For this exercise I calculated the net spin moment per atom, density of states near the Fermi level and degree of spin polarisation near the Fermi level of 6 crystals that contain manganese with PBE, running ABINIT 10.8.3, and collected the results in the table below. All calculations start from structures relaxed with another method, PBEsol. I did not calculate the mean atomic mass. It comes directly from the chemical formula.

\begin{tabular}{lrrrr}
\hline
crystal & net moment per atom (μB) & mean atomic mass (u) & DOS within 0.2 eV of the Fermi level (states/eV per atom) & degree of spin polarisation (\%) \\
\hline
Mn2CoO3 (P-3m1) & 1.9 & 36.13 & 0.7 & 5.20 \\
MnInH3 (R3m) & 0.2 & 34.56 & 0.3 & 10.74 \\
MnFeTe2 (P-3m1) & 1.2 & 91.50 & 0.6 & 14.64 \\
HfMnB (P-62m) & 0.5 & 81.41 & 0.6 & 23.94 \\
Mn2NiO3 (P-3m1) & 1.6 & 36.09 & 1.1 & 31.72 \\
MnZn (CsCl type) & 1.4 & 60.16 & 0.5 & 52.60 \\
\hline
\end{tabular}

Of all entries, Mn2CoO3 has the largest net spin moment per atom, at 1.9 μB, and MnInH3 the smallest, at 0.2 μB. I see a tendency for density of states near the Fermi level and net spin moment per atom to go up together, with some exceptions. Compare HfMnB with MnZn: with density of states near the Fermi level values of 0.6 states/eV per atom and 0.5 states/eV per atom, the density of states near the Fermi level of HfMnB is higher. Its net spin moment per atom, however, is smaller, at 0.5 μB against 1.4 μB.